The maximum gap near the Fermi level and maximum atomic spin moment below were calculated for 9 nitrogen-doped crystals with HSE06, using the unnamed plane-wave code. The structures were relaxed beforehand with r2SCAN, a different method.

| crystal | crystal structure | defect | max. gap near the Fermi level (eV) | max. spin moment of an atom (μB) |
|---|---|---|---|---|
| MnIn2O4 | spinel | N-doped, cell of 28 atoms | 1.409 | 4.14 |
| CaFe2Si4O12 | C2 | N-doped, cell of 38 atoms | 2.181 | 4.08 |
| VS2O8 | R3 | N-doped, cell of 33 atoms | 2.574 | 0.82 |
| In5AgSe4S4 | P-42m | N-doped, cell of 28 atoms | 1.062 | 0.75 |
| CdSnO3 | R-3 | N-doped, cell of 40 atoms | 2.298 | 0.74 |
| MgSb2O6 | P4_2/mnm | N-doped, cell of 36 atoms | 3.233 | 0.71 |
| MgGeSnO5 | Amm2 | N-doped, cell of 48 atoms | 3.240 | 0.67 |
| ThO2 | fluorite | N-doped, cell of 24 atoms | 4.934 | 0.64 |
| Ta2O5 | Cmmm | N-doped, cell of 28 atoms | 2.754 | 0.60 |

The maximum gap near the Fermi level ranges from 1.062 eV for N-doped In5AgSe4S4 to 4.934 eV for N-doped ThO2. Crystals with a larger maximum atomic spin moment mostly have a smaller maximum gap near the Fermi level. Not all crystals follow this. N-doped CaFe2Si4O12 has a larger maximum atomic spin moment than N-doped In5AgSe4S4 (4.08 μB against 0.75 μB) but a larger maximum gap near the Fermi level (2.181 eV against 1.062 eV).